For 11 films that contain hafnium, we calculated the surface energy and mean nearest-neighbour distance with SevenNet-l3i5 as implemented in SevenNet.

```
crystal,crystal structure,film,surface energy (J/m²),mean nearest-neighbour distance (Å)
ZrHfTi2N4(100),I4/mmm,4.4 Å,1.2,2.0091
HfW5N6(10-10),P-31m,4.3 Å,1.9,2.1114
ZrHfN(100),Pmn2_1,6.6 Å,1.3,2.1351
Hf3TiC4(11-20),R-3m,6.4 Å,3.1,2.1437
Hf4CN(100),Cmmm,7.6 Å,1.4,2.1989
ZrHfCN(11-20),P3m1,8.0 Å,2.3,2.2021
Hf2TiC3(010),Immm,6.8 Å,2.0,2.2250
HfNi2Si(001),Pmma,6.0 Å,2.2,2.4151
HfRu(110),CsCl type,4.5 Å,1.8,2.5146
HfSe(11-20),WC type,8.7 Å,1.1,2.7119
HfGeTe(100),P4/nmm,5.8 Å,1.1,2.8545
```

The surface energy does not follow the mean nearest-neighbour distance in any clear way here. Despite a similar mean nearest-neighbour distance, 2.1114 Å for HfW5N6(10-10) and 2.1437 Å for Hf3TiC4(11-20), the two crystals differ clearly in surface energy: 1.9 J/m² against 3.1 J/m². For the 4 crystals that contain carbon, the mean surface energy is 2.2 J/m². The remaining crystals average 1.5 J/m².